For 9 crystals of space group P1 that contain sulfur, the band gap, mean nearest-neighbour distance and formation energy were calculated with rev-vdW-DF2 using VASP 6.6.1, and the results are collected in the following table. Derived from the formula alone, the mean atomic mass is not a calculated result.

```
crystal     band gap (eV)  mean atomic mass (u)  mean nearest-neighbour distance (Å)  formation energy (eV/atom)
P8Se11S               1.4                 57.43                                2.297                      −0.055
GeSn3Se4S4            1.1                 72.74                                2.413                      −0.320
Ge4Sn4SeS7            1.0                 66.80                                2.520                      −0.475
GeSnS2                0.9                 63.86                                2.514                      −0.493
In4SeS3               0.8                 79.30                                2.590                      −0.571
Ge4Sn4Se7S            0.7                 84.39                                2.616                      −0.374
Sn4SeS3               0.6                 81.25                                2.653                      −0.559
Re2S4Cl5              0.5                 61.63                                2.190                      −0.503
TaNbS4                0.0                 67.02                                2.466                      −1.207
```

P8Se11S has the largest band gap in the table, 1.4 eV, and TaNbS4 the smallest band gap, 0.0 eV. Where the band gap is larger, the formation energy is mostly higher too. Against this trend, GeSnS2 has a larger band gap than Ge4Sn4Se7S (0.9 eV and 0.7 eV), but a formation energy that is lower, −0.493 eV/atom as opposed to −0.374 eV/atom. Taken on their own, the 6 crystals that contain selenium give a mean band gap of 0.9 eV, against 0.5 eV for the rest.